## Mean nearest-neighbour distance, density and band gap for a set of crystals that contain hafnium

Below are 12 crystals that contain hafnium with their mean nearest-neighbour distance, density and band gap. The values come from calculations with revPBE, run in the unnamed plane-wave code.

\begin{tabular}{lrrr}
\hline
crystal & mean nearest-neighbour distance (Å) & density (g/cm³) & band gap (eV) \\
\hline
HfO2 (fluorite) & 2.22 & 10.4 & 3.8 \\
BaHf2PbO6 (P4/mmm) & 2.28 & 8.9 & 3.4 \\
Zr3HfO8 (P-4m2) & 2.08 & 6.8 & 4.1 \\
SrHfO3 (I4/mcm) & 2.21 & 7.3 & 4.1 \\
Sr2ZrHfO6 (I4/m) & 2.21 & 6.3 & 3.8 \\
HfO2 (Pbca) & 2.12 & 9.7 & 4.0 \\
HfO2 (rutile) & 2.11 & 8.9 & 3.9 \\
HfO2 (P4\_2/nmc) & 2.07 & 10.0 & 4.7 \\
HfIr3 (Cu3Au type) & 2.82 & 19.9 & 0.0 \\
Zr3HfS8 (P-4m2) & 2.56 & 4.6 & 0.9 \\
HfN (rock salt) & 2.28 & 13.4 & 0.0 \\
KLaHf2O6 (P4/mmm) & 2.24 & 7.3 & 3.3 \\
\hline
\end{tabular}

The mean nearest-neighbour distance is largest for HfIr3 (2.82 Å) and smallest for HfO2 (P4_2/nmc) (2.07 Å). Crystals with a larger band gap mostly have a smaller mean nearest-neighbour distance. One exception is SrHfO3. It has a larger band gap than HfO2 (rutile) (4.1 eV against 3.9 eV), but a larger mean nearest-neighbour distance (2.21 Å against 2.11 Å). Band gaps from revPBE are usually smaller than measured ones. Volumes from revPBE are usually a little larger than measured ones. The densities are then slightly too low.